**Calculated longitudinal speed of sound and volume per atom of crystals of two elements**

The table below covers 12 crystals of two elements. For each one it gives the longitudinal speed of sound and volume per atom as I computed them with SCAN in VASP.

| crystal | structure | longitudinal speed of sound (km/s) | volume per atom (Å³) |
|---|---|---|---|
| LiF | rock salt | 7.8 | 7.84 |
| AlAs | zinc blende | 6.1 | 22.81 |
| GaAu3 | Cu3Au type | 3.0 | 16.69 |
| ScAg | CsCl type | 4.7 | 19.53 |
| NaI | rock salt | 3.0 | 33.13 |
| InAs | zinc blende | 4.1 | 28.22 |
| PbTe | rock salt | 3.1 | 34.32 |
| AlAs | wurtzite | 6.0 | 22.80 |
| TaN | rock salt | 5.8 | 10.52 |
| TaC | rock salt | 6.7 | 10.98 |
| InN | rock salt | 6.4 | 12.58 |
| CsI | rock salt | 2.1 | 58.34 |

As a rough trend, the entries with a larger volume per atom have a lower longitudinal speed of sound. It doesn't hold for every pair. For AlAs (zinc blende) I get a volume per atom of 22.81 Å³ and a longitudinal speed of sound of 6.1 km/s, for GaAu3 a volume per atom of 16.69 Å³ and a longitudinal speed of sound of 3.0 km/s, so AlAs (zinc blende) has the larger volume per atom but its longitudinal speed of sound is higher.